Band gaps of crystals of space group P-6m2 that contain nitrogen: calculated values

For 10 crystals of space group P-6m2 that contain nitrogen, the band gaps were computed with HSE06 in VASP, and the results appear in the table. The atomic positions and cells came from an earlier relaxation with PBE. Unlike the other columns, the mean atomic mass required no calculation beyond the formula. Whether every one of these crystals could be made was not something the calculations could answer. Some were known only on paper.

| crystal | mean atomic mass (u) | band gap (eV) |
|---|---|---|
| Sc3GaN4 | 32.6 | 2.30 |
| Sc3AlN4 | 27.2 | 2.22 |
| Be2InN2Cl | 32.7 | 1.90 |
| Sc2ZrS2N2 | 39.0 | 1.57 |
| ScBe2N2Cl | 21.1 | 1.31 |
| Ba6SiTeN2 | 100.8 | 0.67 |
| Ba6TeCN2 | 99.2 | 0.34 |
| ZrCrN2 | 42.8 | 0.00 |
| ZrTiN2 | 41.8 | 0.00 |
| ZrHfN2 | 74.4 | 0.00 |

- Broadly, the crystals with the larger band gaps were those with the lower mean atomic masses.
- A counterexample came from Ba6SiTeN2 and ZrCrN2: with 0.67 eV the band gap of Ba6SiTeN2 was larger than the 0.00 eV of ZrCrN2, but its mean atomic mass of 100.8 u was higher than 42.8 u.
- The 4 crystals that contain scandium had a mean band gap of 1.85 eV, the rest one of 0.48 eV.